**Oxygen vacancies: gap between filled and empty levels and maximum atomic spin moment**

This table presents the gap between filled and empty levels and maximum atomic spin moment of 8 oxygen vacancies. The values were computed with r2SCAN using the unnamed plane-wave code. The underlying structures are those obtained from an earlier relaxation with PBEsol.

```
crystal    crystal structure                                                     defect  gap between filled and empty levels (eV)  max. spin moment of an atom (μB)
Gd2O3                  P-3m1                  O vacancy (6-fold site), cell of 29 atoms                                     0.975                              6.82
ScFeO3                   R32                 O vacancy (next to 2 Fe), cell of 39 atoms                                     0.364                              3.77
Mn2FeCuO6                 R3                  O vacancy (3-fold site), cell of 39 atoms                                     0.000                              3.66
CaFeP2O7                 P-1                  O vacancy (site 7 of 7), cell of 43 atoms                                     0.592                              3.53
MgCoGeO4                Imma  O vacancy (next to 1 Co, 1 Ge and 2 Mg), cell of 27 atoms                                     1.002                              2.43
Sr2LaRuO6                R-3                                O vacancy, cell of 29 atoms                                     0.000                              1.33
LuV4AgO12                P-1                  O vacancy (site 6 of 6), cell of 35 atoms                                     0.475                              1.08
TaVAl2O8                  Cm                  O vacancy (site 5 of 8), cell of 35 atoms                                     0.513                              0.69
```

The maximum atomic spin moment and the gap between filled and empty levels show no evident connection across these crystals. The extremes of the maximum atomic spin moment in this set are the O vacancy in Gd2O3, at 6.82 μB, and the O vacancy in TaVAl2O8, at 0.69 μB, the former being the largest and the latter the smallest.